## Calculated transverse speed of sound and longitudinal speed of sound of crystals of three elements

The table below lists the transverse speed of sound and longitudinal speed of sound of 8 crystals of three elements, all calculated with PBE in CP2K.

| crystal | transverse speed of sound (km/s) | longitudinal speed of sound (km/s) |
|---|---|---|
| AlInCu2 (P2/m) | 1.66 | 3.9 |
| GaCuSi (half-Heusler) | 1.26 | 4.2 |
| LiAlAg2 (Heusler) | 2.29 | 4.3 |
| SrLi2Si2 (I4/mmm) | 3.54 | 5.6 |
| NiPdSi4 (R-3m) | 2.11 | 5.6 |
| GeSnO3 (cubic perovskite) | 3.52 | 6.3 |
| WPN (P3m1) | 3.80 | 6.6 |
| ZrSiO4 (F-43m) | 3.04 | 7.8 |

There is a rough trend that the longitudinal speed of sound is higher where the transverse speed of sound is higher. The trend breaks for SrLi2Si2 and ZrSiO4. SrLi2Si2 has a transverse speed of sound of 3.54 km/s and ZrSiO4 one of 3.04 km/s, yet the longitudinal speed of sound is 5.6 km/s for SrLi2Si2 and 7.8 km/s for ZrSiO4, so lower for SrLi2Si2. The highest transverse speed of sound in the table belongs to WPN (3.80 km/s), the lowest transverse speed of sound to GaCuSi (1.26 km/s).